Here are densities of states near the Fermi level for 9 crystals that contain palladium. The calculations used MS2 and were carried out in VASP 6.6.1. Before these calculations, all structures had been relaxed with PBE. The mean atomic mass is derived from the formula, not from the calculations.

```
crystal     structure  DOS within 0.2 eV of the Fermi level (states/eV per atom)  mean atomic mass (u)
NiPdAs          P-62m                                                        0.7                    80
Ni3PdSi4           Pm                                                        0.3                    49
Sr2ZnPdSi6         Cm                                                        0.2                    52
PdAs2O6         P-31m                                                        0.4                    39
BaPd2As2         C2/m                                                        0.5                   100
FePd2           P-3m1                                                        0.7                    90
Ti2Pd          I4/mmm                                                        0.6                    67
AgPd             P3m1                                                        0.7                   107
PdReAs          P-62m                                                        0.8                   123
```

The densities of states near the Fermi level mostly follow the mean atomic masses. A crystal with a higher mean atomic mass usually has a higher density of states near the Fermi level. Sr2ZnPdSi6 and PdAs2O6 are one exception to this. The mean atomic mass of Sr2ZnPdSi6 is higher (52 u against 39 u). Its density of states near the Fermi level is lower (0.2 states/eV per atom against 0.4 states/eV per atom). The density of states near the Fermi level ranges from 0.2 states/eV per atom for Sr2ZnPdSi6 to 0.8 states/eV per atom for PdReAs.